For 13 crystals that contain fluorine, this entry gives longitudinal speed of sound and volume per atom as obtained from PBEsol calculations in the unnamed plane-wave code.

| crystal | longitudinal speed of sound (km/s) | volume per atom (Å³) |
|---|---|---|
| NiF2 (rutile) | 6.1 | 10.9 |
| CoF2 (rutile) | 5.9 | 11.3 |
| ZnF2 (Pbcn) | 5.4 | 11.4 |
| LuScF6 (P2/m) | 5.4 | 12.8 |
| K2Na3F5 (I4/mmm) | 5.1 | 15.3 |
| Fe2TeSO8F2 (C2) | 4.6 | 12.9 |
| LaLuF6 (P2/m) | 4.6 | 15.6 |
| BaYSe2F (P4/mmm) | 4.5 | 26.4 |
| RbK5F6 (C2/m) | 4.4 | 19.2 |
| CoPtF6 (R-3) | 3.5 | 12.4 |
| TiMnF6 (R-3) | 3.5 | 14.5 |
| Cs2PtH3F3 (Fmm2) | 2.3 | 18.8 |
| Cs2PtCl5F (I4mm) | 2.2 | 28.6 |

- The volume per atom and the longitudinal speed of sound mostly move in opposite directions in this table.
- Compared with CoPtF6, K2Na3F5 has a larger volume per atom, 15.3 Å³ against 12.4 Å³. Even so, its longitudinal speed of sound of 5.1 km/s is higher than that of CoPtF6, 3.5 km/s.
- A further exception is BaYSe2F: its volume per atom of 26.4 Å³ is larger than the 14.5 Å³ of TiMnF6, yet its longitudinal speed of sound of 4.5 km/s is higher than that of TiMnF6 (3.5 km/s).
- Between NiF2, at 10.9 Å³, and Cs2PtCl5F, at 28.6 Å³, lie all other volumes per atom of the table.